For 12 crystals that contain manganese, the Young's modulus and Debye temperature were calculated with MACE-MPA-0 using MACE, and the table gives the results.

\begin{tabular}{lrrr}
\hline
crystal & structure & Young's modulus (GPa) & elastic Debye temperature (K) \\
\hline
Ca3MnO4 & Pm-3m & 187.23 & 631.73 \\
Mn2GaCo4Si & R-3m & 256.82 & 521.08 \\
MnFe2Co2Ni7 & P2/m & 253.73 & 503.84 \\
MnCoNi6 & C2/m & 242.90 & 490.77 \\
MnZn3O4 & Pm-3m & 143.88 & 447.09 \\
Mn7Co & Cmmm & 177.23 & 444.63 \\
MnFe5 & P-3m1 & 143.73 & 406.04 \\
MnFeNiPt & Pmmm & 231.13 & 392.47 \\
Li2Ta3MnO8 & R3m & 79.49 & 292.92 \\
La2MnCdO6 & R-3 & 63.34 & 259.40 \\
Mn2In8NiCu & P422 & 65.35 & 217.89 \\
MnCd4Te5 & Imm2 & 33.89 & 156.81 \\
\hline
\end{tabular}

The Debye temperature ranges from 156.81 K for MnCd4Te5 to 631.73 K for Ca3MnO4. Where the Debye temperature is higher, the Young's modulus is usually higher too.

Compare MnZn3O4 with MnFeNiPt: the Debye temperature is 447.09 K against 392.47 K, while the Young's modulus is 143.88 GPa against 231.13 GPa, so MnZn3O4 has the lower Young's modulus despite the higher Debye temperature. Ca3MnO4 is a further exception. Its Debye temperature is higher than that of MnFe2Co2Ni7 (631.73 K against 503.84 K), yet its Young's modulus is lower than that of MnFe2Co2Ni7 (187.23 GPa against 253.73 GPa). Of the crystals listed, 4 contain cobalt. Their mean Debye temperature is 490.08 K, while that of the others is 350.54 K.

Whether every one of these crystals can be made is not settled by such calculations. Some are known only on paper.